Record of density and volume per atom for crystals with the fcc structure

This entry records the density and volume per atom of 6 crystals with the fcc structure. The values came from PBE+D3(BJ) calculations run in VASP.

| crystal | density (g/cm³) | volume per atom (Å³) |
|---|---|---|
| Pt | 21.4 | 15.1 |
| W | 19.0 | 16.1 |
| Rh | 12.5 | 13.6 |
| Y | 4.8 | 31.0 |
| Sc | 3.2 | 23.4 |
| Na | 1.1 | 34.1 |

Of the crystals in the table, Na had the largest volume per atom (34.1 Å³) and Rh the smallest volume per atom (13.6 Å³). Crystals with a higher density mostly had a smaller volume per atom. One case ran the other way: Pt, with the higher density (21.4 g/cm³ against 12.5 g/cm³ for Rh), had a volume per atom of 15.1 Å³, larger than the 13.6 Å³ of Rh. Why Pt was denser than Rh despite more volume per atom: its atoms were heavier on average (195 u against 103 u). With density equal to mean atomic mass over volume per atom, this was the full explanation.